# Calculated minimum direct gap and mean nearest-neighbour distance for crystals that contain zirconium

I calculated the minimum direct gap and mean nearest-neighbour distance for 12 crystals that contain zirconium with LDA, using SIESTA 5.4.2, and put the results in the table below. The mean atomic mass column comes straight from the formula, not from the calculations.

```
crystal           structure  mean atomic mass (u)  minimum direct gap (eV)  mean nearest-neighbour distance (Å)
ZrSiO4                F-43m                    31                    5.209                               1.6741
ZrSiGe2O8              Pmmm                    33                    1.249                               1.8651
Zr2SiGeO8               I-4                    34                    4.141                               1.7861
ZrSnO3     cubic perovskite                    52                    1.711                               2.2222
ZrHfO4                   Pc                    56                    4.106                               2.0495
ZrHfO4                 Cmmm                    56                    3.535                               2.0650
LiZr2BiS6              Pmm2                    59                    1.321                               2.4381
Ba2ZrHfO6             Fm-3m                    64                    3.253                               2.2348
ZrHfS4               P2_1/m                    66                    0.636                               2.5259
ZrSe2                P2_1/c                    83                    0.640                               2.6557
ZrSe2              P4_2/nmc                    83                    0.473                               2.6622
ZrHfSe4               P-4m2                    98                    0.281                               2.6453
```

Going up in mean nearest-neighbour distance, the minimum direct gap mostly goes down: a larger mean nearest-neighbour distance tends to come with a smaller minimum direct gap. It doesn't hold for Ba2ZrHfO6 and ZrSiGe2O8. With 2.2348 Å against 1.8651 Å, Ba2ZrHfO6 has the larger mean nearest-neighbour distance of the two, yet its minimum direct gap (3.253 eV) is larger than that of ZrSiGe2O8 (1.249 eV). For the 7 crystals that contain oxygen, the mean minimum direct gap is 3.315 eV. For all the others it is 0.670 eV. The minimum direct gap ranges from 0.281 eV for ZrHfSe4 up to 5.209 eV for ZrSiO4.